Computed maximum zone-centre phonon frequency without LO shift and density across crystals that contain tin

Calculations with r2SCAN in the unnamed plane-wave code gave the maximum zone-centre phonon frequency without LO shift and density of 10 crystals that contain tin, which are listed here.

| crystal | max. phonon at Γ, no LO shift (cm⁻¹) | density (g/cm³) |
|---|---|---|
| WSnO5 (Pmc2_1) | 1036 | 5.752 |
| Si5SnC6 (P3m1) | 954 | 4.080 |
| Ba3TiSn2O9 (P-3m1) | 749 | 6.830 |
| SiSn (R-3m) | 379 | 4.496 |
| NbSn3S8 (R-3m) | 342 | 4.160 |
| Cu2ZnSnS4 (P-42m) | 328 | 4.605 |
| Sn2Pb3S5 (R-3m) | 238 | 6.559 |
| CuPd3Sn4 (P-3m1) | 205 | 9.029 |
| Sn2Pb3Se5 (R-3m) | 154 | 7.282 |
| CePdSn (half-Heusler) | 142 | 8.105 |

At 9.029 g/cm³, the density of CuPd3Sn4 is the highest in the set. That of Si5SnC6, 4.080 g/cm³, is the lowest. Crystals with a higher density tend to have a lower maximum zone-centre phonon frequency without LO shift.

WSnO5 and NbSn3S8 run against this tendency: WSnO5 has the higher density (5.752 g/cm³ against 4.160 g/cm³), yet its maximum zone-centre phonon frequency without LO shift is higher (1036 cm⁻¹ against 342 cm⁻¹). Although Si5SnC6 and NbSn3S8 differ little in density, with 4.080 g/cm³ and 4.160 g/cm³, the maximum zone-centre phonon frequency without LO shift is 954 cm⁻¹ for Si5SnC6 and 342 cm⁻¹ for NbSn3S8.